Below are 10 crystals that contain selenium with their band gap and bulk modulus. All values were calculated with PBEsol using VASP.

| crystal | band gap (eV) | bulk modulus (GPa) |
|---|---|---|
| CaMg3Se4 (Pm-3m) | 1.48 | 61 |
| NaAlSe2 (I-42d) | 2.52 | 29 |
| Sn4TeSe3 (Pm-3m) | 0.00 | 55 |
| K4TeSe (P4/mmm) | 2.02 | 16 |
| Ca3SeC (Pm-3m) | 0.00 | 50 |
| Zn2HgTe2Se (Imm2) | 0.20 | 51 |
| Sn2SeO3 (R-3m) | 1.59 | 77 |
| Hg4TeSeS2 (Pmm2) | 0.00 | 52 |
| Ba2HfSe2S2 (I4/mmm) | 0.49 | 59 |
| Bi4Se3 (R-3m) | 0.00 | 42 |

The data show no evident relation between the bulk modulus and the band gap. Such calculations cannot confirm that all of these crystals can be made. Some have so far existed only on paper.